### Table of degree of spin polarisation near the Fermi level and Young's modulus: crystals that contain niobium

Listed below are 9 crystals that contain niobium with their degree of spin polarisation near the Fermi level and Young's modulus. All values were calculated with PBEsol, using the unnamed code.

| crystal | structure | degree of spin polarisation (%) | Young's modulus (GPa) |
|---|---|---|---|
| NbCrC2 | P4/mmm | 39.8 | 443 |
| HfNbV2N4 | P4/mmm | 19.6 | 402 |
| ZrNbV2N4 | P4/mmm | 17.9 | 391 |
| NbCo6Mo | P4/mmm | 15.1 | 314 |
| NbVC2 | P-6m2 | 0.4 | 292 |
| NbAlCo2 | P4/mmm | 2.2 | 259 |
| NbCo4Mo | C2/m | 36.2 | 252 |
| Ba2NbFeO6 | P4/mmm | 41.3 | 219 |
| Nb2CoRu | P4/mmm | 7.1 | 133 |

At the top of the range in degree of spin polarisation near the Fermi level stands Ba2NbFeO6, with 41.3 %. At the bottom stands NbVC2, with 0.4 %. In this set, the degree of spin polarisation near the Fermi level does not follow the Young's modulus in any clear way.